**Densities of states near the Fermi level of crystals of three elements**

We calculated the densities of states near the Fermi level of 20 crystals of three elements with SCAN in GPAW 26.7.0. The table gives the values. The crystal structures had been relaxed beforehand with PBEsol. No calculation was needed for the mean atomic mass, which followed from the formula.

| crystal | DOS within 0.2 eV of the Fermi level (states/eV per atom) | mean atomic mass (u) |
|---|---|---|
| CoSiGe (P6_3/mmc) | 0.58 | 53.22 |
| Ti3PtSi4 (Pm) | 0.57 | 56.38 |
| V2AlC (P6_3/mmc) | 0.53 | 35.22 |
| KCu2Se2 (I4/mmm) | 0.50 | 64.83 |
| Al4CoNi3 (R-3m) | 0.49 | 42.87 |
| Sc3PbC (Pm-3m) | 0.49 | 70.82 |
| FeMo2B2 (P4/mbm) | 0.46 | 53.87 |
| Ti2NiMo (Heusler) | 0.46 | 62.59 |
| CoCuAu2 (C2/m) | 0.42 | 129.10 |
| Ga2FeAu (P4/mmm) | 0.37 | 98.07 |
| TaWMo (I4mm) | 0.36 | 153.58 |
| AuPd2Bi (Heusler) | 0.33 | 154.70 |
| Al4CuRu (P4/mmm) | 0.33 | 45.42 |
| Al3Cu2Ir (P4/mmm) | 0.31 | 66.71 |
| YInAg2 (Heusler) | 0.31 | 104.87 |
| Li2InAu (F-43m) | 0.29 | 81.42 |
| Mg3CuO4 (Pm-3m) | 0.17 | 25.06 |
| CoPd2Si6 (Immm) | 0.17 | 48.92 |
| ZnGeSe2 (R-3m) | 0.12 | 73.99 |
| Si3Ge4C (Cm) | 0.12 | 48.35 |

No clear connection between the mean atomic mass and the density of states near the Fermi level was found in this set.